## Crystals that contain yttrium: density, volume per atom and formation energy

Using VASP at the PBE level, we obtain the density, volume per atom and formation energy for 9 crystals that contain yttrium. The table below summarizes them. Not every crystal in this set is known to be makeable, since calculations of this kind do not decide the question. Some exist only on paper.

```
crystal        structure  density (g/cm³)  volume per atom (Å³)  formation energy (eV/atom)
YRuBi       half-Heusler            8.943                24.693                     -0.2577
YCd3               Fm-3m            7.599                23.281                     -0.2824
Y2In3BN6              Cm            5.714                14.946                     -0.3913
Y4ScInN6              Cm            5.931                13.985                     -1.3904
YSc2AlN4              Cm            4.626                11.747                     -1.5542
Y9Sc2InN12          C2/m            5.770                14.066                     -1.5659
Y3Sc2N5             R-3m            5.269                13.446                     -1.7582
Y2Sc5N7             R-3m            4.777                12.430                     -1.8198
LaY2AlO6            P3m1            5.476                13.332                     -3.1031
```

YRuBi shows the highest density in the table (8.943 g/cm³), while YSc2AlN4 shows the lowest (4.626 g/cm³). Crystals with a higher density mostly have a larger volume per atom as well. Compare Y4ScInN6 with Y2In3BN6. The density of Y4ScInN6 is higher (5.931 g/cm³ against 5.714 g/cm³), while its volume per atom is smaller (13.985 Å³ against 14.946 Å³). The density of a crystal equals the mean atomic mass divided by the volume per atom. With the mass in u and the volume in Å³, multiplying the quotient by 1.6605 gives the density in g/cm³. The 6 crystals that contain nitrogen have a mean density of 5.348 g/cm³, the others one of 7.339 g/cm³.